The table lists density, formation energy and volume per atom for 7 crystals of space group Imma, calculated with SevenNet-0 in SevenNet. The calculations do not produce the mean atomic mass. The formula determines it.

| crystal | density (g/cm³) | formation energy (eV/atom) | mean atomic mass (u) | volume per atom (Å³) |
|---|---|---|---|---|
| YMgIr | 8.389 | -0.53 | 101.81 | 20.15 |
| Ba2ZrHfSO5 | 6.505 | -3.05 | 65.64 | 16.76 |
| LaAlO3 | 6.374 | -3.34 | 42.78 | 11.14 |
| BaHfTi2O7 | 6.266 | -3.07 | 47.60 | 12.61 |
| MgSn2O4 | 5.457 | -1.77 | 46.53 | 14.16 |
| MgZnSnO4 | 5.306 | -1.91 | 38.91 | 12.18 |
| YAlSe3 | 4.878 | -1.18 | 70.56 | 24.02 |

Of all entries, YMgIr has the highest formation energy, -0.53 eV/atom, and LaAlO3 the lowest, -3.34 eV/atom. Across the table, formation energies and volumes per atom mostly rise together. Compare YMgIr with YAlSe3: the formation energy of YMgIr is higher at -0.53 eV/atom (against -1.18 eV/atom), but its volume per atom of 20.15 Å³ is smaller than the 24.02 Å³ of YAlSe3.

These calculations do not show whether all of these crystals can be made. Some exist only on paper.